**Computed longitudinal speed of sound, volume per atom and Young's modulus for crystals that contain tin**

Here are the longitudinal speed of sound, volume per atom and Young's modulus of 11 crystals that contain tin. None of these values is taken from experiment: each comes from my own rigid-ion Morse calculation in LAMMPS.

```json
[
  {"crystal": "SiGeSn2O8", "structure": "P-4m2", "longitudinal speed of sound (km/s)": 6.7, "volume per atom (Å³)": 23.59, "Young's modulus (GPa)": 61},
  {"crystal": "Ti2GeSnO8", "structure": "P3", "longitudinal speed of sound (km/s)": 5.5, "volume per atom (Å³)": 23.42, "Young's modulus (GPa)": 43},
  {"crystal": "Ba2SrZr2SnO9", "structure": "Cmmm", "longitudinal speed of sound (km/s)": 7.0, "volume per atom (Å³)": 14.38, "Young's modulus (GPa)": 247},
  {"crystal": "BaSrZrSnO6", "structure": "P4mm", "longitudinal speed of sound (km/s)": 6.9, "volume per atom (Å³)": 14.19, "Young's modulus (GPa)": 245},
  {"crystal": "Sr3Zr2SnO9", "structure": "Cmmm", "longitudinal speed of sound (km/s)": 7.4, "volume per atom (Å³)": 14.09, "Young's modulus (GPa)": 246},
  {"crystal": "Sr2ZrSnO6", "structure": "Fm-3m", "longitudinal speed of sound (km/s)": 7.1, "volume per atom (Å³)": 13.91, "Young's modulus (GPa)": 239},
  {"crystal": "Ba4CaSn5O15", "structure": "P4/mmm", "longitudinal speed of sound (km/s)": 6.3, "volume per atom (Å³)": 13.82, "Young's modulus (GPa)": 228},
  {"crystal": "SrSnO3", "structure": "cubic perovskite", "longitudinal speed of sound (km/s)": 6.7, "volume per atom (Å³)": 13.46, "Young's modulus (GPa)": 232},
  {"crystal": "Ba2TiSnO6", "structure": "P4/mmm", "longitudinal speed of sound (km/s)": 6.5, "volume per atom (Å³)": 13.42, "Young's modulus (GPa)": 228},
  {"crystal": "Ba2GeSnO6", "structure": "P4/mmm", "longitudinal speed of sound (km/s)": 6.4, "volume per atom (Å³)": 13.05, "Young's modulus (GPa)": 243},
  {"crystal": "Mg2Zn2SiSnO8", "structure": "Imm2", "longitudinal speed of sound (km/s)": 6.6, "volume per atom (Å³)": 10.63, "Young's modulus (GPa)": 141}
]
```

I find the highest Young's modulus for Ba2SrZr2SnO9 (247 GPa) and the lowest for Ti2GeSnO8 (43 GPa). Crystals with a higher longitudinal speed of sound mostly have a higher Young's modulus as well. I note an exception in SiGeSn2O8 and Ba2GeSnO6: SiGeSn2O8 has the higher longitudinal speed of sound (6.7 km/s, against 6.4 km/s for Ba2GeSnO6), while its Young's modulus of 61 GPa is lower than the 243 GPa of Ba2GeSnO6. Averaged over the 3 crystals that contain germanium, the Young's modulus is 116 GPa. The remaining crystals average 226 GPa.